Crystals of space group P4/mmm: Poisson's ratio, Young's modulus, mean nearest-neighbour distance and longitudinal speed of sound

The table below lists Poisson's ratio, Young's modulus, mean nearest-neighbour distance and longitudinal speed of sound for 12 crystals of space group P4/mmm, all calculated at the PBEsol level with VASP 6.6.1.

| crystal | Poisson's ratio | Young's modulus (GPa) | mean nearest-neighbour distance (Å) | longitudinal speed of sound (km/s) |
|---|---|---|---|---|
| RbKCl2 | 0.28 | 23 | 3.21 | 3.47 |
| Y2InCu | 0.30 | 85 | 3.12 | 4.23 |
| Ca2SeS | 0.23 | 93 | 2.88 | 5.67 |
| NbZn | 0.31 | 184 | 2.80 | 5.49 |
| Hg2Pt | 0.37 | 86 | 2.78 | 3.14 |
| TaNbW2 | 0.35 | 228 | 2.78 | 4.80 |
| Cs2YAgCl6 | 0.29 | 27 | 2.77 | 3.14 |
| Cd2SeS | 0.31 | 90 | 2.76 | 4.32 |
| RhRu | 0.24 | 499 | 2.65 | 6.84 |
| ZnNiPt2 | 0.34 | 210 | 2.63 | 4.53 |
| Co2IrMo | 0.27 | 428 | 2.58 | 6.24 |
| ReWO6 | 0.28 | 331 | 1.88 | 7.72 |

As a rule, a higher longitudinal speed of sound goes along with a higher Young's modulus in this table. Against this trend, Ca2SeS has a higher longitudinal speed of sound than TaNbW2 (5.67 km/s and 4.80 km/s), but its Young's modulus of 93 GPa is lower than the 228 GPa of TaNbW2. Ranked by Young's modulus, RhRu stands at the top with 499 GPa and RbKCl2 at the bottom with 23 GPa.